For 8 crystals of space group R3m, the minimum direct gap and volume per atom were calculated with LDA, using GPAW, and are collected in the table below.

| crystal | minimum direct gap (eV) | volume per atom (Å³) |
|---|---|---|
| Si3Ge | 1.09 | 20.3 |
| MgCdSeS | 1.56 | 24.4 |
| WSe2 | 1.73 | 19.6 |
| ZrHfNi2Sn2 | 0.93 | 17.9 |
| GeSiC2 | 1.97 | 11.4 |
| Si2GeN4 | 2.60 | 8.7 |
| Bi2Te2Se | 0.22 | 30.5 |
| InAlSb2 | 0.42 | 30.6 |

No crystal in the table has a minimum direct gap above that of Si2GeN4, which is 2.60 eV, and none has one below that of Bi2Te2Se, which is 0.22 eV. There is a general trend in the table. When the minimum direct gap is larger, the volume per atom is in most cases smaller. An exception can be seen in MgCdSeS and ZrHfNi2Sn2. With a minimum direct gap of 1.56 eV against 0.93 eV, MgCdSeS has the larger minimum direct gap, and still its volume per atom is larger: 24.4 Å³ against 17.9 Å³ for ZrHfNi2Sn2.